Table of mean nearest-neighbour distance and lattice parameter c for crystals of space group P6_422 that contain silicon

This entry holds the mean nearest-neighbour distance and lattice parameter c of 6 crystals of space group P6_422 that contain silicon, as calculated with r2SCAN in GPAW. The mean atomic masses were worked out from the formulas alone.

```
crystal  mean nearest-neighbour distance (Å)  mean atomic mass (u)  c (Å)
CrSi2                                   2.46                  36.1  6.325
NbSi2                                   2.58                  49.7  6.583
VSi2                                    2.48                  35.7  6.337
WSi2                                    2.57                  80.0  6.618
MoSi2                                   2.56                  50.7  6.585
SiO2                                    1.62                  20.0  5.566
```

The largest mean nearest-neighbour distance in the table belongs to NbSi2 (2.58 Å), the smallest to SiO2 (1.62 Å). In most pairs of crystals, the one with the larger mean nearest-neighbour distance also has the larger lattice parameter c.

For NbSi2 and WSi2 the order is different: NbSi2 has the larger mean nearest-neighbour distance (2.58 Å versus 2.57 Å), while its lattice parameter c (6.583 Å) is smaller than that of WSi2 (6.618 Å). For CrSi2 2.46 Å, MoSi2 2.56 Å, WSi2 2.57 Å, only one element changes, moving down a group, and the mean nearest-neighbour distance rises throughout.